## Table: density, formation energy and volume per atom of crystals of space group R-3 that contain gold

The table lists density, formation energy and volume per atom for 9 crystals of space group R-3 that contain gold, calculated with PBEsol in the unnamed code. The mean atomic mass follows directly from the formula and is not a calculated value.

| crystal | density (g/cm³) | formation energy (eV/atom) | volume per atom (Å³) | mean atomic mass (u) |
|---|---|---|---|---|
| Ni5AuSn6 | 9.445 | −0.2854 | 17.6 | 100.22 |
| CuAg4AuSn6 | 8.928 | −0.0410 | 21.8 | 117.02 |
| CuAg3Au2Sn6 | 9.452 | −0.0931 | 21.9 | 124.45 |
| NiAu5Sn6 | 11.303 | −0.2146 | 21.5 | 146.32 |
| CuAu5Sn6 | 11.136 | −0.1837 | 21.9 | 146.72 |
| Y3Au4 | 11.547 | −0.8821 | 21.7 | 150.66 |
| Zr3Au4 | 13.195 | −0.5524 | 19.1 | 151.65 |
| La3Au4 | 11.587 | −0.7974 | 24.7 | 172.09 |
| Hf3Au4 | 16.758 | −0.4936 | 18.7 | 189.05 |

The volume per atom spans 17.6 Å³ (Ni5AuSn6) to 24.7 Å³ (La3Au4). This table shows no consistent relation between the volume per atom and the formation energy. CuAg4AuSn6 (volume per atom 21.8 Å³, formation energy −0.0410 eV/atom) and Y3Au4 (volume per atom 21.7 Å³, formation energy −0.8821 eV/atom) match in volume per atom but not in formation energy.